Fermi velocity and density of states at the Fermi level for crystals of three elements, as calculated

Calculations with LDA in VASP give the Fermi velocity and density of states at the Fermi level for the 6 crystals of three elements in the table below. The crystal structures used here had been relaxed beforehand with PBEsol. The mean atomic mass is not a result of the calculations. It follows directly from the formula of each crystal.

```
crystal,structure,mean Fermi velocity (×10⁵ m/s),mean atomic mass (u),DOS at the Fermi level (states/eV per atom)
MgCuO2,R-3m,1.3,30.0,0.9
TiCrSe2,P-3m1,2.8,64.5,0.9
MgCoO2,R-3m,1.4,28.8,0.7
MgFeO2,R-3m,2.5,28.0,0.5
TaMoC2,R-3m,6.2,75.2,0.4
MgCrO2,R-3m,3.1,27.1,0.4
```

On the whole, the density of states at the Fermi level is lower where the Fermi velocity is higher, although this is a tendency and not a strict rule. TiCrSe2 and MgCoO2 go against the tendency. Although the Fermi velocity of TiCrSe2 is higher (2.8 ×10⁵ m/s versus 1.4 ×10⁵ m/s), its density of states at the Fermi level is higher than that of MgCoO2 (0.9 states/eV per atom versus 0.7 states/eV per atom).